### Volume per atom and density calculated for crystals of three elements

For 10 crystals of three elements, the volume per atom and density were calculated with PBEsol using CP2K, and the results are collected in the table. The column for mean atomic mass was filled in from the formulas, not from the calculations.

| crystal | structure | mean atomic mass (u) | volume per atom (Å³) | density (g/cm³) |
|---|---|---|---|---|
| NbIr6W | P-6m2 | 178.8 | 14.43 | 20.57 |
| AlRh2W | P4/mmm | 104.2 | 13.88 | 12.46 |
| HgPbTe2 | P4/mmm | 165.7 | 31.33 | 8.79 |
| SrMnBi2 | I4/mmm | 140.1 | 29.86 | 7.79 |
| ZrPtSi4 | Amm2 | 66.4 | 15.31 | 7.21 |
| CaCo2Ge2 | I4/mmm | 60.6 | 16.04 | 6.28 |
| ZrSiSe | P4/nmm | 66.1 | 18.25 | 6.01 |
| MgCdF4 | P4/mmm | 35.5 | 11.82 | 4.98 |
| Rb4HCl3 | P4/mmm | 56.2 | 33.62 | 2.77 |
| K2HF | P4/mmm | 24.6 | 19.91 | 2.05 |

The highest density in the table was found for NbIr6W (20.57 g/cm³), the lowest density for K2HF (2.05 g/cm³). On the whole, the mean atomic mass was higher where the density was higher, although the tendency was not strict. AlRh2W did not follow this tendency. Its density was higher than that of HgPbTe2 (12.46 g/cm³ against 8.79 g/cm³), yet its mean atomic mass was lower, at 104.2 u against 165.7 u. We traced the lower density of HgPbTe2 to its volume per atom of 31.33 Å³, against 13.88 Å³ for AlRh2W. Its heavier atoms were not enough to offset this.